Worked example: elastic constant C44, maximum zone-centre phonon frequency without LO shift and bulk modulus of crystals that contain scandium

The table holds calculated elastic constant C44, maximum zone-centre phonon frequency without LO shift and bulk modulus for 13 crystals that contain scandium. The method was PET-OMat-S, and the program was UPET 0.3.1.

| crystal | structure | C44 (GPa) | max. phonon at Γ, no LO shift (cm⁻¹) | bulk modulus (GPa) |
|---|---|---|---|---|
| ScNi2RuO6 | R3 | 84.52 | 691.0 | 171.36 |
| Sc3AlInN5 | R3m | 98.16 | 664.7 | 194.96 |
| ScAlN2 | P4/mmm | 186.64 | 630.0 | 209.24 |
| ScGaIn2O6 | P-6m2 | 73.30 | 626.2 | 157.54 |
| Sc2FeNiO6 | R3 | 53.52 | 586.6 | 151.74 |
| Sc4C3 | R-3m | 53.81 | 585.2 | 117.63 |
| ScIn5N6 | P-4m2 | 71.98 | 584.8 | 122.35 |
| Sc3InN | Pm-3m | 86.52 | 465.6 | 104.49 |
| ScZn3C2 | P6/mmm | 36.09 | 458.2 | 125.26 |
| Li2ScTiRh4 | R-3m | 51.37 | 422.1 | 132.38 |
| Sc2SeS | R-3m | 64.10 | 336.8 | 86.58 |
| ScP | rock salt | 45.73 | 272.1 | 91.20 |
| LuScGaAu | F-43m | 36.72 | 165.9 | 84.23 |

ScAlN2 has the highest bulk modulus in the table, 209.24 GPa. The lowest bulk modulus belongs to LuScGaAu, with 84.23 GPa. As a rule, the bulk modulus is higher in the crystals whose maximum zone-centre phonon frequency without LO shift is higher. The rule is not strict. Sc4C3 has a higher maximum zone-centre phonon frequency without LO shift than Li2ScTiRh4 (585.2 cm⁻¹ against 422.1 cm⁻¹). Yet its bulk modulus is lower: 117.63 GPa against 132.38 GPa. A similar maximum zone-centre phonon frequency without LO shift does not mean a similar bulk modulus. ScAlN2 and ScGaIn2O6 show this. Their maximum zone-centre phonon frequency without LO shift values are 630.0 cm⁻¹ and 626.2 cm⁻¹. Their bulk modulus values are 209.24 GPa and 157.54 GPa.